The elastic constant C11 and bulk modulus of crystals of space group Im-3m, calculated

For 8 crystals of space group Im-3m, the table shows elastic constant C11 and bulk modulus. These are results of SevenNet-l3i5 calculations run in SevenNet.

```
crystal,C11 (GPa),bulk modulus (GPa)
RuW7,415.8,322
Ti3Ru5,336.1,250
Fe5Mo3,285.7,234
Zr4Ni7Ge6,234.3,155
Ti3Co5,190.5,165
Al7Pd3,171.7,121
Fe7Ru,163.6,138
Cd7Pd3,82.2,65
```

As a rule, though with exceptions, a crystal with a higher bulk modulus here also has a higher elastic constant C11. One exception: Ti3Co5 has a higher bulk modulus than Zr4Ni7Ge6, 165 GPa against 155 GPa, but a lower elastic constant C11, 190.5 GPa against 234.3 GPa. At the top of the range in elastic constant C11 stands RuW7, with 415.8 GPa. At the bottom stands Cd7Pd3, with 82.2 GPa.